**The density and mean nearest-neighbour distance of crystals of space group P-43m**

Here we compare 11 crystals of space group P-43m by their density and mean nearest-neighbour distance. The values are not measured but calculated, with MACE-MPA-0+D3(BJ) in MACE 0.3.16.

| crystal | density (g/cm³) | mean nearest-neighbour distance (Å) |
|---|---|---|
| CaMg7Si4 | 2.1 | 2.73 |
| AlGa3P4 | 3.7 | 2.36 |
| Al4SbAs3 | 3.9 | 2.48 |
| VCu3S4 | 4.1 | 2.24 |
| NbCu3O4 | 4.2 | 2.01 |
| Al3InAs4 | 4.3 | 2.48 |
| AlGa3Sb4 | 5.2 | 2.65 |
| VCu3Se4 | 5.6 | 2.37 |
| Sn3As4 | 5.6 | 2.67 |
| Cu4SeO | 5.7 | 1.89 |
| VCu3Te4 | 6.5 | 2.54 |

No crystal in the table exceeds VCu3Te4 in density, which reaches 6.5 g/cm³ there, and none falls below CaMg7Si4, at 2.1 g/cm³. There is no obvious connection here between mean nearest-neighbour distance and density.

The mean nearest-neighbour distance of AlGa3P4 (2.36 Å) is close to that of VCu3Se4 (2.37 Å). Their density, however, differs clearly: 3.7 g/cm³ against 5.6 g/cm³. Averaged over the 5 crystals that contain copper, the density is 5.2 g/cm³. Over the remaining crystals it is 4.1 g/cm³.